Using the unnamed code with r2SCAN, we computed the substitution energy, maximum gap near the Fermi level and change in volume per atom of 13 chlorine-doped crystals. The table gives the values.

\begin{tabular}{lrrrrr}
\hline
crystal & crystal structure & defect & substitution energy (eV) & max. gap near the Fermi level (eV) & change in volume (\%) \\
\hline
Al2O3 & R-3c & Cl-doped, cell of 40 atoms & 10.4 & 6.4 & 5.7 \\
YScSiO5 & C2 & Cl-doped, cell of 32 atoms & 5.9 & 4.5 & 2.5 \\
MgZnO2 & R-3m & Cl-doped, cell of 28 atoms & 5.5 & 3.1 & 7.6 \\
MgSiN2 & Pna2\_1 & Cl-doped, cell of 32 atoms & 5.6 & 2.7 & 5.7 \\
Ca3SiO5 & R3m & Cl-doped, cell of 27 atoms & 5.0 & 2.5 & 5.9 \\
SrSnO3 & Imma & Cl-doped, cell of 40 atoms & 3.8 & 2.0 & 4.7 \\
TaNO & P2\_1/c & Cl-doped, cell of 24 atoms & 5.5 & 1.9 & 4.1 \\
MgSb2O6 & P4\_2/mnm & Cl-doped, cell of 36 atoms & 4.5 & 1.6 & 5.1 \\
AlAgTe2 & I-42d & Cl-doped, cell of 32 atoms & 0.8 & 1.4 & 0.5 \\
MnCdSe2 & Cm & Cl-doped, cell of 32 atoms & 0.8 & 1.3 & 0.8 \\
CdCu2SiS4 & Pmn2\_1 & Cl-doped, cell of 32 atoms & 1.8 & 1.2 & 3.1 \\
MnHO2 & P2\_1/c & Cl-doped, cell of 32 atoms & 2.8 & 0.7 & 8.9 \\
BP & wurtzite & Cl-doped, cell of 72 atoms & 5.0 & 0.5 & 0.9 \\
\hline
\end{tabular}

There was a general trend in the table for the maximum gap near the Fermi level to be larger when the substitution energy was higher. Cl-doped BP and Cl-doped AlAgTe2 went against the tendency. The substitution energy was higher for Cl-doped BP (5.0 eV) than for Cl-doped AlAgTe2 (0.8 eV), while the maximum gap near the Fermi level of Cl-doped BP (0.5 eV) was smaller than that of Cl-doped AlAgTe2 (1.4 eV). Defect energies are for neutral defects, with atoms exchanged with the pure elements.